**Calculated work function and surface energy of films with (001) faces**

This report covers 13 films with (001) faces. Their work function and surface energy were obtained from r2SCAN calculations carried out in the unnamed code and are given in the following table.

```json
[
  {"crystal": "Pd(001)", "crystal structure": "fcc", "film": "11.7 Å", "work function (eV)": 5.11, "surface energy (J/m²)": 1.771},
  {"crystal": "RuSi(001)", "crystal structure": "P2_13", "film": "7.0 Å", "work function (eV)": 4.66, "surface energy (J/m²)": 2.311},
  {"crystal": "NiSi(001)", "crystal structure": "Pnma", "film": "11.0 Å", "work function (eV)": 4.48, "surface energy (J/m²)": 2.057},
  {"crystal": "Al2Ru(001)", "crystal structure": "Fddd", "film": "6.6 Å", "work function (eV)": 4.46, "surface energy (J/m²)": 2.062},
  {"crystal": "Al(001)", "crystal structure": "fcc", "film": "16.1 Å", "work function (eV)": 4.24, "surface energy (J/m²)": 1.144},
  {"crystal": "Nb4O5(001)", "crystal structure": "P4_2/nmc", "film": "7.2 Å", "work function (eV)": 4.14, "surface energy (J/m²)": 2.141},
  {"crystal": "TiSe(001)", "crystal structure": "Pnma", "film": "6.3 Å", "work function (eV)": 4.08, "surface energy (J/m²)": 0.847},
  {"crystal": "BaPt4Si4(001)", "crystal structure": "I4/m", "film": "6.9 Å", "work function (eV)": 4.08, "surface energy (J/m²)": 1.126},
  {"crystal": "ZrAg(001)", "crystal structure": "P4/nmm", "film": "19.6 Å", "work function (eV)": 3.98, "surface energy (J/m²)": 2.491},
  {"crystal": "HfNbO4(001)", "crystal structure": "I4_1/a", "film": "5.2 Å", "work function (eV)": 3.66, "surface energy (J/m²)": 1.122},
  {"crystal": "YSc2N3(001)", "crystal structure": "Immm", "film": "14.7 Å", "work function (eV)": 3.60, "surface energy (J/m²)": 3.138},
  {"crystal": "SrSi2(001)", "crystal structure": "P4_132", "film": "8.2 Å", "work function (eV)": 3.58, "surface energy (J/m²)": 0.935},
  {"crystal": "ZrTi4N5(001)", "crystal structure": "I4/m", "film": "4.3 Å", "work function (eV)": 2.41, "surface energy (J/m²)": 1.483}
]
```

The values of surface energy and work function do not appear to be related in any systematic way here. Of the crystals in the table, YSc2N3(001) has the highest surface energy, at 3.138 J/m², and TiSe(001) the lowest, at 0.847 J/m².